## Calculated formation energy and density of states near the Fermi level of crystals that contain tin

The table lists the formation energy and density of states near the Fermi level of 17 crystals that contain tin, calculated with PBE+D3(BJ) in VASP. The mean atomic mass in the table is fixed by the formula of each crystal, so no calculation is needed for it.

| crystal | formation energy (eV/atom) | DOS within 0.2 eV of the Fermi level (states/eV per atom) | mean atomic mass (u) |
|---|---|---|---|
| TaSnTe4 (P3m1) | -0.1368 | 0.8 | 135.01 |
| Sn3Te4Se2 (P3m1) | -0.1901 | 0.5 | 113.83 |
| VSnSe3S (Cm) | -0.4956 | 0.5 | 73.10 |
| TiSn2Te3Se3 (P3m1) | -0.4124 | 0.4 | 100.56 |
| TaSnSeS3 (Pm) | -0.7189 | 0.4 | 79.14 |
| ReSnS4 (P-6m2) | -0.2586 | 0.4 | 72.19 |
| WSnTe3Se (P3m1) | -0.0841 | 0.4 | 127.39 |
| Zn2Sn2Te3Se3 (Cm) | -0.2021 | 0.4 | 98.79 |
| MoSnS4 (Cm) | -0.4489 | 0.3 | 57.15 |
| VSn2Se5S (Cm) | -0.4450 | 0.3 | 79.48 |
| HfSnTe2S2 (Pm) | -0.7382 | 0.3 | 102.75 |
| NbSn2Se2S4 (Cm) | -0.6003 | 0.2 | 68.50 |
| TaSn2Se3S3 (Cm) | -0.5775 | 0.2 | 83.50 |
| MgSnI2O2 (Pmm2) | -1.5228 | 0.2 | 71.47 |
| HfSnTeSe3 (P3m1) | -0.7204 | 0.1 | 110.29 |
| CdSn3O4 (Amm2) | -1.2153 | 0.1 | 66.57 |
| Mg2HgSnO4 (R3m) | -1.7737 | 0.0 | 53.99 |

- No crystal in the table has a formation energy above that of WSnTe3Se, which is -0.0841 eV/atom, and none has one below that of Mg2HgSnO4, which is -1.7737 eV/atom.
- The formation energy mostly follows the density of states near the Fermi level: crystals with a higher density of states near the Fermi level generally show a higher formation energy.
- An exception can be seen in TaSnSeS3 and MoSnS4. With a density of states near the Fermi level of 0.4 states/eV per atom against 0.3 states/eV per atom, TaSnSeS3 has the higher density of states near the Fermi level, and still its formation energy is lower: -0.7189 eV/atom against -0.4489 eV/atom for MoSnS4.
- The tendency is broken once more by VSnSe3S and ReSnS4. For VSnSe3S we find a density of states near the Fermi level of 0.5 states/eV per atom, and for ReSnS4 one of 0.4 states/eV per atom, so VSnSe3S has the higher density of states near the Fermi level. Its formation energy, however, is -0.4956 eV/atom and therefore lower than the -0.2586 eV/atom found for ReSnS4.
- Averaged over the 3 crystals that contain oxygen, the formation energy comes to -1.5039 eV/atom, compared with -0.4306 eV/atom for the rest.